### Formation energy, volume per atom and density of crystals that contain tantalum

The values of formation energy, volume per atom and density below were calculated, not measured. They cover 14 crystals that contain tantalum and were obtained with PET-MAD-S 1.6 in UPET.

```
crystal     structure  formation energy (eV/atom)  volume per atom (Å³)  density (g/cm³)
TiTa2CN2        P-6m2                       −1.16                 10.60            11.74
Ti3Ta2NbC6       P3m1                       −0.91                 10.69             8.68
HfTaNbC3         Imm2                       −0.87                 11.50            11.75
TaNb2N3          P3m1                       −0.93                 13.00             8.70
Ta2Nb4N3         C2/m                       −1.06                 13.44            10.64
TaW3Si8          Cmmm                       −0.32                 13.56             9.77
Ta2C        CdI2 type                       −0.72                 13.82            14.97
ZrTa2MoSi2       Fmm2                       −0.57                 16.30            10.27
TaAl2          P6_422                       −0.12                 16.44             7.91
TaNb2P3          P3m1                       −0.22                 19.64             6.48
TaCu3S4         P-43m                       −0.75                 20.76             5.00
TaSnS2       P6_3/mmc                       −0.97                 21.11             7.15
Ta2S5            Pbam                       −0.82                 26.63             4.65
Ta2Se8I          I422                       −0.62                 27.84             6.08
```

Sorting by the volume per atom roughly sorts the crystals by the density in reverse. Ta2C and Ti3Ta2NbC6 go against the tendency. The volume per atom is larger for Ta2C, at 13.82 Å³ against 10.69 Å³. Its density is still higher, at 14.97 g/cm³ against 8.68 g/cm³. Despite its larger volume per atom, Ta2C has the higher density. Its mean atomic mass is 124.6 u, while that of Ti3Ta2NbC6 is 55.9 u. The heavier atoms outweigh the extra volume. A similar volume per atom does not mean a similar density. TaW3Si8 and Ta2C have 13.56 Å³ and 13.82 Å³, but 9.77 g/cm³ and 14.97 g/cm³.